## Calculated mean nearest-neighbour distance and minimum direct gap of crystals that contain silicon

For 12 crystals that contain silicon, the mean nearest-neighbour distance and minimum direct gap were calculated with PBEsol in ABINIT. The values are given below.

| crystal | structure | mean nearest-neighbour distance (Å) | minimum direct gap (eV) |
|---|---|---|---|
| ZrSi2O6 | C2 | 1.66 | 5.473 |
| LiSiBO4 | I-4 | 1.57 | 7.053 |
| TiSi3O8 | Pmmm | 1.79 | 1.100 |
| Zr3SiO8 | R-3m | 1.89 | 3.340 |
| ZnSiAs2 | I-42d | 2.38 | 1.030 |
| HfSi2GeO8 | Immm | 1.83 | 2.508 |
| Si5Ge | P-3m1 | 2.36 | 1.021 |
| Hf3Si3N8 | P-6 | 1.83 | 2.271 |
| NaSi | C2/c | 2.66 | 1.220 |
| ZrSiO4 | P-4m2 | 1.88 | 2.298 |
| SnSiO4 | I-4 | 1.68 | 3.527 |
| Cs2SiI3Cl3 | R3m | 2.72 | 1.050 |

Of all entries, the mean nearest-neighbour distance is largest for Cs2SiI3Cl3, at 2.72 Å, and smallest for LiSiBO4, at 1.57 Å. Crystals with a larger mean nearest-neighbour distance mostly have a smaller minimum direct gap. Zr3SiO8 and TiSi3O8 run against this. Zr3SiO8 has the larger mean nearest-neighbour distance (1.89 Å against 1.79 Å), but its minimum direct gap, 3.340 eV, is larger than the 1.100 eV of TiSi3O8.